The electronic permittivity and transverse speed of sound of crystals that contain zinc

The following table presents calculated values of the electronic permittivity and transverse speed of sound for 8 crystals that contain zinc. The calculations were performed in the unnamed code with PBEsol. The mean atomic mass requires no calculation. It is obtained from the formula of each crystal.

| crystal | structure | electronic relative permittivity | mean atomic mass (u) | transverse speed of sound (km/s) |
|---|---|---|---|---|
| MgZn5Te6 | Pmm2 | 8.394 | 93.1 | 1.98 |
| Zn3CdSeS3 | R3m | 6.520 | 60.5 | 2.41 |
| Zn4SeS3 | P3m1 | 6.366 | 54.6 | 2.69 |
| HfZn2SnO6 | R3 | 4.823 | 52.4 | 2.40 |
| HfTiZn2O6 | R3 | 5.598 | 45.3 | 3.34 |
| Zn2GeSnO6 | R3 | 4.680 | 41.8 | 2.69 |
| Ca2ZnO3 | P-3m1 | 4.322 | 32.3 | 3.22 |
| ScZnAlO4 | Imma | 4.091 | 28.8 | 4.36 |

On the whole, the transverse speed of sound is lower where the mean atomic mass is higher. Zn3CdSeS3 departs from this tendency: its mean atomic mass is higher than that of HfZn2SnO6 (60.5 u against 52.4 u), yet its transverse speed of sound is higher (2.41 km/s against 2.40 km/s). Averaged over the 5 crystals that contain oxygen, the transverse speed of sound is 3.20 km/s. For the others, the mean is 2.36 km/s.